Calculated elastic constant C11 and Young's modulus for crystals with the half-Heusler structure that contain silicon

Values of elastic constant C11 and Young's modulus were calculated for 8 crystals with the half-Heusler structure that contain silicon using PBEsol in VASP 6.6.1 and are tabulated here.

| crystal | C11 (GPa) | Young's modulus (GPa) |
|---|---|---|
| TaIrSi | 317.9 | 239.1 |
| CoRuSi | 280.2 | 120.3 |
| CoNiSi | 195.1 | 46.0 |
| VNiSi | 268.9 | 209.1 |
| CoMoSi | 337.3 | 235.1 |
| NbPtSi | 223.7 | 90.2 |
| NiCuSi | 185.2 | 56.6 |
| NiPtSi | 249.8 | 129.5 |

In general, a higher elastic constant C11 goes with a higher Young's modulus in this table. The tendency does not hold for CoRuSi and VNiSi. Although CoRuSi has a higher elastic constant C11 (280.2 GPa against 268.9 GPa), its Young's modulus is lower (120.3 GPa against 209.1 GPa). The Young's modulus ranges from 46.0 GPa for CoNiSi to 239.1 GPa for TaIrSi.